For 6 point defects in crystals that contain nickel, the density of states near the Fermi level and maximum atomic orbital moment were calculated with PBEsol+SOC using VASP. The results are tabulated below. The geometries came from an earlier relaxation with r2SCAN.

| crystal | crystal structure | defect | DOS within 0.4 eV of the Fermi level (states/eV per atom) | max. orbital moment of an atom (μB) |
|---|---|---|---|---|
| Ni | fcc | Nb-doped, cell of 27 atoms | 1.5 | 0.046 |
| FeNi3 | Cu3Au type | Ta-doped, cell of 32 atoms | 1.0 | 0.064 |
| AlNi | CsCl type | Ti-doped, cell of 32 atoms | 0.5 | 0.004 |
| NiPdGe | P4/nmm | 25% Fe | 0.5 | 0.038 |
| Al2NiO4 | spinel | Sn-doped, cell of 56 atoms | 0.4 | 0.217 |
| NiSi2 | fluorite | Mn-doped, cell of 24 atoms | 0.3 | 0.016 |

No clear relation between the density of states near the Fermi level and the maximum atomic orbital moment appeared in this table.